Calculated band gap, ionisation energy, maximum atomic spin moment and electron affinity of films that contain manganese

For 12 films that contain manganese, the band gap, ionisation energy, maximum atomic spin moment and electron affinity were calculated with PBE, using VASP 6.6.1, and the results are collected in the following table.

| crystal | crystal structure | film | band gap (eV) | ionisation energy (eV) | max. spin moment of an atom (μB) | electron affinity (eV) |
|---|---|---|---|---|---|---|
| VMnO4(001) | P2_1/c | 7.3 Å | 0.25 | 6.09 | 3.52 | 5.8 |
| MnCdS2(11-20) | R3m | 4.1 Å | 0.64 | 4.84 | 4.27 | 4.2 |
| MnCdSe2(11-20) | R3m | 4.3 Å | 0.70 | 4.87 | 4.30 | 4.2 |
| NaMnF4(001) | P2_1/c | 8.4 Å | 1.55 | 6.70 | 3.70 | 5.1 |
| MnZnTeO(11-20) | P3m1 | 3.9 Å | 0.92 | 4.33 | 4.34 | 3.4 |
| Mn2HgS3(100) | Imm2 | 4.1 Å | 0.21 | 4.61 | 4.29 | 4.4 |
| V2Mn2O7(110) | C2/m | 10.2 Å | 0.80 | 5.61 | 4.34 | 4.8 |
| MnZnSO(11-20) | P3m1 | 7.3 Å | 0.78 | 4.57 | 4.38 | 3.8 |
| BaMnO3(11-20) | P6_3/mmc | 5.8 Å | 0.43 | 4.14 | 2.69 | 3.7 |
| CaMnO3(100) | Pnma | 8.0 Å | 0.25 | 5.51 | 2.72 | 5.3 |
| MgMnS2(010) | Cm | 5.5 Å | 0.31 | 4.48 | 4.33 | 4.2 |
| MnMoO4(001) | P2/c | 5.0 Å | 1.48 | 5.88 | 4.32 | 4.4 |

Crystals with a larger electron affinity are generally found to have a higher ionisation energy as well, although the trend is not followed in every case. An exception to this is found in Mn2HgS3(100) and MnCdSe2(11-20). The electron affinity of Mn2HgS3(100) is larger (4.4 eV against 4.2 eV), yet its ionisation energy is lower, at 4.61 eV compared with 4.87 eV. At one end of the range lies NaMnF4(001), whose ionisation energy of 6.70 eV is the highest in the table. At the other end lies BaMnO3(11-20), with 4.14 eV.